Volume per atom and shear modulus of crystals that contain magnesium

This table holds calculated volume per atom and shear modulus for 9 crystals that contain magnesium. The method is PBEsol, and the program is the unnamed code.

```
crystal       structure  volume per atom (Å³)  shear modulus (GPa)
MgTaPt2          P4/mmm                  15.7                 96.8
MgZnSn2O6            R3                  11.4                 63.5
MgIn2O4          spinel                  12.8                 59.4
Mg2ZnCdO4          P3m1                  12.9                 34.4
MgNi5Te6          P-31m                  18.9                 30.0
MgSiAsP      I2_12_12_1                  21.9                 29.3
MgZn2Cd3O6         P31m                  13.8                 25.8
MgZnAlCuTe4         I-4                  28.6                 19.9
Ca5MgSe6             Cm                  32.9                  5.4
```

Crystals with a larger volume per atom mostly have a lower shear modulus. MgTaPt2 and MgIn2O4 go against this. MgTaPt2 has the larger volume per atom, 15.7 Å³ to 12.8 Å³, while its shear modulus of 96.8 GPa is higher than the 59.4 GPa of MgIn2O4. The same thing happens with MgNi5Te6 and MgZn2Cd3O6. The volume per atom of MgNi5Te6 is larger (18.9 Å³ against 13.8 Å³), but its shear modulus, 30.0 GPa, is higher than that of MgZn2Cd3O6, which is 25.8 GPa. The 4 crystals that contain oxygen have a mean volume per atom of 12.7 Å³. The others average 23.6 Å³. The volume per atom ranges from 11.4 Å³ for MgZnSn2O6 up to 32.9 Å³ for Ca5MgSe6.

A calculation of this kind does not settle whether each crystal can be made. Several may exist only on paper.